The following table gives calculated band gaps for 16 crystals of 5 elements. The calculations used LDA and were carried out with GPAW. Structural relaxation was carried out separately, with PBEsol, before the properties were computed. Mean atomic masses are derived from the formulas and do not depend on the calculations.

```
crystal	structure	band gap (eV)	mean atomic mass (u)
TiSiGe2N4O2	P1	2.62	30.9
KPTeH2O3	Cm	2.83	31.0
SrLi2TaNbO7	P4/mmm	1.55	40.6
Sr4Zr2HfTiO12	P4/m	2.75	47.6
CaZrTiPbO6	Aem2	2.49	48.2
ZrTiGePbO6	Pmm2	1.64	51.5
SrZrTiPbO6	Pmm2	2.28	53.0
BaSrScBiO6	R3	2.02	57.5
SrHfTiPbO6	Pmmm	2.20	61.7
ZrHfTiPdSi4	Pm	0.00	67.0
CdCu2SnTe2S2	Fmm2	0.00	84.7
Mg3Cd5Hg2Se8S2	Pm	0.23	86.6
ScZrHf2Si2Ge2	Pm	0.00	86.8
TiPdPt2Si3Ge	Pm	0.00	87.7
MgZnCd2Te3S	P1	0.97	91.2
Rb3Ga4TlTe4Se4	C222	1.19	97.9
```

A larger band gap goes, for most of the crystals, with a lower mean atomic mass. One case that departs from this is Rb3Ga4TlTe4Se4, whose band gap of 1.19 eV exceeds the 0.00 eV of ZrHfTiPdSi4, while its mean atomic mass of 97.9 u is higher than the 67.0 u of ZrHfTiPdSi4.